**Table of density and band gap for crystals that contain oxygen**

This table collects our PBEsol results for the density and band gap of 17 crystals that contain oxygen. We run all calculations in VASP 6.6.1.

| crystal | structure | density (g/cm³) | band gap (eV) |
|---|---|---|---|
| AgAsO2 | C2/m | 5.94 | 1.81 |
| TaNb3O8 | C2/m | 6.98 | 0.00 |
| CdO | zinc blende | 6.53 | 0.00 |
| RbNb4O5F | P4/mmm | 6.37 | 0.00 |
| Al3BiO6 | Cm | 5.60 | 0.45 |
| TaFePb4O8 | Cmmm | 9.89 | 0.00 |
| MgZnGe2O4 | Cm | 4.83 | 1.16 |
| TiNb3O8 | Pmmm | 5.53 | 0.00 |
| Li3NbO4 | I-43m | 4.02 | 3.95 |
| BaCaZrNbO6 | Amm2 | 5.55 | 0.00 |
| HfSn2O6 | P-3m1 | 8.70 | 1.52 |
| Y2VGaO7 | Cm | 4.34 | 2.94 |
| LaYSc2O6 | Cm | 5.27 | 3.25 |
| Ag2O | Pn-3m | 7.40 | 0.00 |
| Sr2Ca2As2O | Cmm2 | 4.07 | 1.11 |
| ZrSiO4 | Ima2 | 2.00 | 4.53 |
| Zr3O | R-3c | 6.89 | 0.00 |

The density is highest for TaFePb4O8, at 9.89 g/cm³, and lowest for ZrSiO4, at 2.00 g/cm³. In most cases, a higher density goes with a smaller band gap. The tendency does not hold for HfSn2O6 and TiNb3O8. Although HfSn2O6 has the higher density of the two, 8.70 g/cm³ against 5.53 g/cm³, its band gap of 1.52 eV is larger than the 0.00 eV of TiNb3O8.